**Calculated volume per atom, transverse speed of sound and formation energy of crystals of three elements**

For 18 crystals of three elements, the volume per atom, transverse speed of sound and formation energy were calculated in VASP 6.6.1 at the PBE level and are listed in the table. PBE typically overestimates volumes by a small amount, so the densities it gives are slightly underestimated.

| crystal | volume per atom (Å³) | transverse speed of sound (km/s) | formation energy (eV/atom) |
|---|---|---|---|
| Al2InN3 (Immm) | 10.1 | 4.8 | -0.540 |
| Al2PN (P3m1) | 15.2 | 4.6 | -0.682 |
| Ga3InN4 (Pm-3m) | 10.7 | 4.0 | 0.180 |
| HfWC2 (P4/mmm) | 11.3 | 3.8 | -0.420 |
| Ga2CO (P3m1) | 12.8 | 3.3 | -0.465 |
| La2PN (P4/mmm) | 23.5 | 3.1 | -1.190 |
| CoNiCu (I4mm) | 11.3 | 3.0 | 0.063 |
| NiRuSi4 (P4/mmm) | 14.3 | 2.9 | -0.347 |
| In5AsP4 (R3m) | 27.1 | 2.5 | -0.230 |
| NbCu3S4 (P-43m) | 21.3 | 2.5 | -0.623 |
| Zn3Te2Se (P3m1) | 27.5 | 2.1 | -0.523 |
| MnCdS2 (P-3m1) | 19.3 | 2.1 | -0.467 |
| Pb4Te3S (Pm-3m) | 33.5 | 1.8 | -0.390 |
| PtPb3S8 (R-3m) | 26.3 | 1.8 | -0.082 |
| MgHg2N2 (P-3m1) | 14.7 | 1.8 | 0.637 |
| MgAgSb (P4/nmm) | 22.8 | 1.6 | -0.141 |
| CsK3Br4 (Im-3m) | 35.8 | 1.5 | -1.757 |
| GaIn3Bi4 (P-43m) | 38.5 | 1.5 | 0.013 |

The volume per atom and the transverse speed of sound tend to move in opposite directions: where the volume per atom is larger, the transverse speed of sound is usually lower. La2PN and MgHg2N2 break the pattern. La2PN has the larger volume per atom, 23.5 Å³ to 14.7 Å³, but its transverse speed of sound is higher, 3.1 km/s to 1.8 km/s. Al2PN and CoNiCu form a further exception. Al2PN's volume per atom is larger, at 15.2 Å³ against 11.3 Å³, and still its transverse speed of sound is higher: 4.6 km/s against 3.0 km/s for CoNiCu. Averaged over the 5 crystals that contain nitrogen, the transverse speed of sound is 3.7 km/s. For the rest it is 2.3 km/s.